# Computed net spin moment per atom and mean nearest-neighbour distance of selected films that contain tantalum

For 11 films that contain tantalum, the table lists net spin moment per atom and mean nearest-neighbour distance as calculated at the PBEsol level in VASP.

```
crystal          crystal structure                     film  net moment per atom (μB)  mean nearest-neighbour distance (Å)
TaCrO4(010)                   Cmmm                   13.1 Å                      0.50                                1.940
Ta2FeO6(100)              P4_2/mnm                    7.2 Å                      0.44                                1.911
Ta2CoO6(001)              P4_2/mnm                   18.0 Å                      0.33                                1.935
TaVO4(100)                    Cmmm                   13.1 Å                      0.30                                1.913
TaCo3(0001)                   R-3m                   16.4 Å                      0.24                                2.459
TaAl2Cu2(0001)                   –  10 Å, Ta at the surface                      0.20                                2.478
TaNi2Si3(111)                    –  12 Å, Ta at the surface                      0.19                                2.330
HfTa2V2Si4(001)                  –   13 Å, V at the surface                      0.19                                2.584
Ta5Co9Ag6(0001)                  –  10 Å, Ag at the surface                      0.10                                2.449
Ta5Al6Co9(0001)                  –  10 Å, Al at the surface                      0.06                                2.466
TiTaAl3Co(010)                Amm2                    3.8 Å                      0.00                                2.478
```

TaCrO4(010) has the largest net spin moment per atom in the table, at 0.50 μB, and TiTaAl3Co(010) the smallest, at 0.00 μB. On the whole, the mean nearest-neighbour distance falls as the net spin moment per atom rises, though not for every pair. TaAl2Cu2(0001) goes against this. Its net spin moment per atom is larger than that of Ta5Co9Ag6(0001) (0.20 μB against 0.10 μB), yet its mean nearest-neighbour distance is larger (2.478 Å against 2.449 Å).